This table gives the density, effective hole mass and band gap of 7 crystals that contain sulfur as calculated with HSE12s in the unnamed plane-wave code.

```
crystal	structure	density (g/cm³)	hole mass (mₑ)	band gap (eV)
Ga2Cu2Te3S	C2	5.580	0.3	1.653
GaWS4	C2/m	5.496	0.3	0.490
GaCuTeS	Cc	5.276	0.3	1.869
YAgS2	P-42_1m	4.934	0.6	2.286
Ga2Cu2TeS3	C2	4.843	0.4	2.076
YScAg2S4	Cmm2	4.813	0.6	2.023
ScAgS2	P-42_1m	4.634	0.6	1.769
```

Of all crystals in the table, Ga2Cu2Te3S has the highest density, at 5.580 g/cm³, and ScAgS2 the lowest, at 4.634 g/cm³. Crystals with a larger effective hole mass tend to have a lower density.

Compare YAgS2 with Ga2Cu2TeS3: although YAgS2 has the larger effective hole mass, 0.6 mₑ as opposed to 0.4 mₑ, its density (4.934 g/cm³) is higher than that of Ga2Cu2TeS3 (4.843 g/cm³). If only the 4 crystals that contain gallium are taken, the mean density is 5.299 g/cm³. For the crystals that remain it is 4.794 g/cm³.